Calculated volume per atom, minimum optical phonon frequency and shear modulus for crystals that contain sodium

This table holds calculated values of the volume per atom, minimum optical phonon frequency and shear modulus for 10 crystals that contain sodium. The calculations were done in UPET at the PET-MAD-S 1.6 level.

| crystal | structure | volume per atom (Å³) | min. optical phonon at Γ (cm⁻¹) | shear modulus (GPa) |
|---|---|---|---|---|
| RbNaF2 | P4/mmm | 18.59 | −131 | 18.43 |
| NaHgP | P6_3mc | 25.42 | 21 | 13.85 |
| BaNaF3 | cubic perovskite | 14.84 | 33 | 39.57 |
| Na3Ag2Cl5 | R-3m | 21.89 | 38 | 12.51 |
| NaSr2SiI | P4mm | 42.10 | 44 | 9.64 |
| NaAlGa3 | P6/mmm | 19.45 | 60 | 11.39 |
| NaCd3 | Cu3Au type | 22.72 | 67 | 12.37 |
| NaCdSi | P4/nmm | 23.11 | 76 | 14.24 |
| Na2MgZnAs2 | P-4m2 | 21.19 | 105 | 28.02 |
| NaBeAs | half-Heusler | 16.42 | 241 | 29.59 |

For the shear modulus, the two extremes are BaNaF3, at 39.57 GPa, and NaSr2SiI, at 9.64 GPa. There is a general tendency for the volume per atom to be smaller in crystals whose shear modulus is higher. Not every pair follows this. Although NaCdSi has a higher shear modulus than NaAlGa3 (14.24 GPa against 11.39 GPa), its volume per atom is larger (23.11 Å³ against 19.45 Å³). NaHgP and NaCd3 form a further exception. The shear modulus of NaHgP is higher (13.85 GPa against 12.37 GPa for NaCd3), while the volume per atom of NaHgP is larger, with 25.42 Å³ against 22.72 Å³. The negative values in the phonon table should not be read literally. They represent imaginary frequencies, which signal that this form of the structure is not stable.